The table gives formation energy and density of 11 crystals of space group R-3 that contain oxygen. These are calculated values, obtained with r2SCAN+rVV10 in the unnamed code.

```
crystal	formation energy (eV/atom)	density (g/cm³)
ScGaO3	-2.989	5.11
Na2TaNbO6	-2.849	5.89
HfCdO3	-2.804	8.66
CaGeO3	-2.520	4.65
Mg3TeO6	-2.398	4.50
CdSiO3	-2.278	6.10
Mg3SeO6	-2.178	4.08
TaNbH2O6	-2.156	6.96
MgNiO3	-1.796	4.72
ZnFeC2O6	-1.536	4.28
CdPbO3	-1.181	8.83
```

No clear link between the formation energy and the density appears in these results. For crystals that contain cadmium (3 of them), the average density is 7.86 g/cm³. For the others it is 5.02 g/cm³.